Calculations with PBE in VASP 6.6.1 provided the maximum atomic spin moment and work function of the 13 films with (110) faces in the table.

| crystal | crystal structure | film | max. spin moment of an atom (μB) | work function (eV) |
|---|---|---|---|---|
| Fe3Pd2Pt(110) | P4/mmm | 7.7 Å | 3.139 | 4.7 |
| BeCo(110) | CsCl type | 9.2 Å | 0.865 | 4.9 |
| ZnAl3FeNi3(110) | P4mm | 6.2 Å | 1.963 | 4.7 |
| Fe(110) | fcc | 7.4 Å | 2.830 | 3.9 |
| Mn2FeO3(110) | – | 9 Å, Fe at the surface | 4.219 | 3.8 |
| Cr3Se4(110) | C2/m | 10.5 Å | 3.369 | 4.9 |
| MnBeNi4Si2(110) | – | 8 Å, Be at the surface | 3.265 | 5.0 |
| Al5CoNi4(110) | P4/m | 13.7 Å | 0.269 | 4.3 |
| TiVGe4(110) | F222 | 8.6 Å | 1.489 | 4.0 |
| Co2Pd7(110) | – | 12 Å, Co at the surface | 2.154 | 4.2 |
| Co(110) | fcc | 13.7 Å | 1.845 | 4.4 |
| ZnFeNi2(110) | – | 8 Å, Fe at the surface | 3.063 | 4.6 |
| AlFeCo2(110) | P4/mmm | 8.1 Å | 2.843 | 4.8 |

Within this table, the work function cannot be inferred from the maximum atomic spin moment. The two show no clear trend. Of the crystals in the table, Mn2FeO3(110) has the largest maximum atomic spin moment (4.219 μB) and Al5CoNi4(110) the smallest maximum atomic spin moment (0.269 μB).